# Crystals of space group P3m1: calculated effective hole mass, effective electron mass and minimum direct gap

The table below lists the effective hole mass, effective electron mass and minimum direct gap of 20 crystals of space group P3m1, all calculated with GLLB-SC in GPAW. The geometry of each crystal comes from an earlier relaxation with PBEsol.

```
crystal       hole mass (mₑ)  electron mass (mₑ)  minimum direct gap (eV)
Al2GaSb3                 0.1                 0.1                      1.0
Ga2AsP                   0.2                 0.2                      1.6
AlInAs2                  0.2                 0.1                      1.2
Zn2TeSe                  0.3                 0.1                      1.1
Zn2Cd2Te2SeS             0.3                 0.1                      1.4
Cd2HgS3                  0.3                 0.1                      1.3
MgZn5Te6                 0.3                 0.1                      2.2
MgZn5Se6                 0.4                 0.1                      2.5
GaB2PN2                  0.4                 0.3                      1.1
MgCdSe2                  0.5                 0.2                      2.7
MgCd2S3                  0.5                 0.2                      3.1
Zn2Pb2Te2SeS             0.5                 0.4                      2.1
Zn3BeS4                  0.5                 0.2                      4.3
MgZn5S6                  0.6                 0.2                      3.9
MgCdSeS                  0.6                 0.2                      3.2
MgPbSe2                  0.6                 0.5                      2.6
Zn6CdHgS8                0.6                 0.2                      1.9
ZnPb2Se3                 0.6                 0.5                      2.1
MgZnCd2S4                0.6                 0.2                      3.0
CaZn3S4                  0.7                 0.2                      3.6
```

- As a rule, though not a strict one, the crystals with a larger effective hole mass are also those with a larger minimum direct gap.
- The tendency does not always hold. For MgPbSe2 the effective hole mass is 0.6 mₑ, for Zn3BeS4 it is 0.5 mₑ. The minimum direct gap of MgPbSe2 is 2.6 eV, which is smaller than the 4.3 eV of Zn3BeS4.
- The minimum direct gap spans from 1.0 eV for Al2GaSb3 up to 4.3 eV for Zn3BeS4.
- Consider the series MgZn5S6 3.9 eV, MgZn5Se6 2.5 eV, MgZn5Te6 2.2 eV. Only one element changes, moving down its group, and each step brings a smaller value of the minimum direct gap.
- Among the crystals, 3 contain gallium. Their mean minimum direct gap is 1.2 eV, whereas that of the others is 2.5 eV.